Crystals of two elements and their elastic constant C44, density and elastic constant C12

We use Quantum ESPRESSO 7.5 with LDA to calculate the elastic constant C44, density and elastic constant C12 of 13 crystals of two elements. The table shows the results.

```
crystal    structure  C44 (GPa)  density (g/cm³)  C12 (GPa)
Na2O           Pn-3m       14.2             1.73       37.0
TiC      zinc blende       57.0             3.96      173.2
ZrH2          I4/mmm       37.5             5.88      102.9
ZnTe     zinc blende       35.0             5.94       45.9
CuBr       rock salt       16.6             6.84       64.1
CrN        rock salt       79.2             6.87      194.4
CdTe       rock salt       17.7             7.69       37.3
VMn        CsCl type       91.7             7.92      140.4
AuBr       rock salt        3.7            10.68       76.7
CuRu       CsCl type      205.7            11.33      269.5
HfH2          I4/mmm       44.5            12.03      116.5
ZrAu2         I4/mmm       72.3            15.08      190.1
HfAu2         I4/mmm       75.1            18.16      201.4
```

At 269.5 GPa, the elastic constant C12 of CuRu is the highest elastic constant C12 in the table. The lowest elastic constant C12 belongs to Na2O, with 37.0 GPa. Crystals with a higher elastic constant C12 tend to have a higher elastic constant C44 as well. AuBr does not follow this trend. Its elastic constant C12 is higher than that of CdTe (76.7 GPa against 37.3 GPa), but its elastic constant C44 is lower (3.7 GPa against 17.7 GPa).